### Crystals that contain oxygen: calculated bulk modulus and minimum optical phonon frequency

Here we compare 17 crystals that contain oxygen in terms of their bulk modulus and minimum optical phonon frequency. The values were computed with PBE, using VASP. The mean atomic mass is not a result of the calculations. It follows directly from the chemical formula.

| crystal | structure | bulk modulus (GPa) | min. optical phonon at Γ (cm⁻¹) | mean atomic mass (u) |
|---|---|---|---|---|
| Tl2O3 | R-3c | 109 | 68.7 | 91 |
| LuTaO4 | P2_1 | 171 | 107.9 | 70 |
| CaSnBi2O6 | R-3 | 70 | 88.6 | 67 |
| LiTa2AgO6 | Cmmm | 158 | -202.2 | 57 |
| Sr2ZrPbO6 | P4/mmm | 132 | -172.1 | 57 |
| SiPbO3 | cubic perovskite | 199 | 114.0 | 57 |
| TaSbO5 | Cmcm | 191 | 48.6 | 55 |
| HfAl2PbO6 | P4/mmm | 193 | -220.5 | 54 |
| Sr2TiSnO6 | Fm-3m | 155 | -130.1 | 44 |
| YGaO3 | P6_3/mmc | 160 | 91.2 | 41 |
| Ge2CSO | Cc | 46 | 91.6 | 41 |
| Sc2CdO4 | spinel | 140 | 120.7 | 38 |
| AlGa2InO6 | R3 | 185 | 142.5 | 38 |
| MgZnO2 | I-42d | 122 | 146.9 | 30 |
| Ti2N2O | Cmc2_1 | 101 | 113.9 | 28 |
| Sc2SiGeO7 | Cm | 144 | 97.2 | 28 |
| BeO | wurtzite | 209 | 327.3 | 13 |

The minimum optical phonon frequency does not follow the bulk modulus in any recognisable way across this set. The bulk modulus spans a range from 46 GPa for Ge2CSO to 209 GPa for BeO. One point about the table is easily missed by newcomers: a negative frequency denotes an imaginary one, and an imaginary frequency means the structure cannot be stable in this form.